Listed here are 16 crystals of space group P6_3/mmc that contain iridium together with their volume per atom, formation energy and density. The values were computed with PET-OMat-S in UPET. The mean atomic mass in the table is not a result of the calculations. It follows directly from the chemical formula.

\begin{tabular}{lrrrr}
\hline
crystal & volume per atom (Å³) & mean atomic mass (u) & formation energy (eV/atom) & density (g/cm³) \\
\hline
La2Ir2I & 29.50 & 157.83 & -1.05 & 8.88 \\
SrIrAs & 23.89 & 118.25 & -0.68 & 8.22 \\
CeIrAs & 20.56 & 135.75 & -1.01 & 10.97 \\
LaIr3SiGe & 17.55 & 136.05 & -0.79 & 12.87 \\
ZrIr3 & 15.82 & 166.97 & -0.70 & 17.53 \\
Nb2Al3Ir & 15.76 & 76.50 & -0.61 & 8.06 \\
Al3Ir & 15.63 & 68.29 & -0.68 & 7.25 \\
Ir3W & 14.70 & 190.12 & -0.38 & 21.48 \\
GaIr3 & 14.63 & 161.60 & -0.04 & 18.34 \\
Ir3Mo & 14.60 & 168.15 & -0.36 & 19.13 \\
NiIrGe & 13.65 & 107.85 & -0.13 & 13.12 \\
Ir2CS & 13.24 & 107.13 & 0.69 & 13.43 \\
NiIrSi & 12.34 & 93.00 & -0.45 & 12.52 \\
Co3Ir & 11.80 & 92.25 & 0.02 & 12.99 \\
Mn3Ir & 11.56 & 89.26 & -0.21 & 12.82 \\
Ir5B4 & 11.31 & 111.59 & -0.17 & 16.38 \\
\hline
\end{tabular}

The largest volume per atom in the table is that of La2Ir2I, at 29.50 Å³, and the smallest is that of Ir5B4, at 11.31 Å³. A higher formation energy mostly goes together with a smaller volume per atom in this table.

One departure from this concerns GaIr3 and NiIrSi. Although the formation energy of GaIr3 is higher, at −0.04 eV/atom against −0.45 eV/atom, its volume per atom is larger, at 14.63 Å³ against 12.34 Å³. Ir2CS and Ir5B4 form a further pair that does not follow the tendency. For Ir2CS the formation energy is 0.69 eV/atom and for Ir5B4 it is −0.17 eV/atom, so the formation energy of Ir2CS is higher. The volume per atom of Ir2CS, 13.24 Å³, is still larger than that of Ir5B4, 11.31 Å³.